**Exercise: comparing bulk modulus and mean nearest-neighbour distance across crystals that contain arsenic**

We start from a table of 14 crystals that contain arsenic. For each one it gives the bulk modulus and mean nearest-neighbour distance, as calculated with PBE in VASP.

```
crystal,structure,bulk modulus (GPa),mean nearest-neighbour distance (Å)
BAs,zinc blende,132,2.0856
InBAsP,Pmm2,82,2.2225
AlGa2AsP2,P3m1,73,2.4007
PtAs2,Pa-3,136,2.4767
Al3Ga3Sb3AsP2,P31m,59,2.4846
Mo2AsP,Pmc2_1,180,2.4934
Ga2In2SbAsP2,Pmm2,55,2.5222
Ga2In3As2P3,Imm2,60,2.5236
Ga3SbAs2,I-4m2,54,2.5394
AlIn3As4,P-43m,46,2.5705
MgSnAs2,P3m1,43,2.6131
AlAs,NiAs type,83,2.6506
GaAs,P4/mmm,54,2.7525
In3Sb2As,P3m1,40,2.7741
```

On the whole, the mean nearest-neighbour distance decreases as the bulk modulus increases. A case that runs against it is AlAs, whose bulk modulus of 83 GPa exceeds the 55 GPa of Ga2In2SbAsP2, while its mean nearest-neighbour distance of 2.6506 Å is larger than the value for Ga2In2SbAsP2, 2.5222 Å. Of the crystals in the table, In3Sb2As has the largest mean nearest-neighbour distance, 2.7741 Å, and BAs the smallest, 2.0856 Å.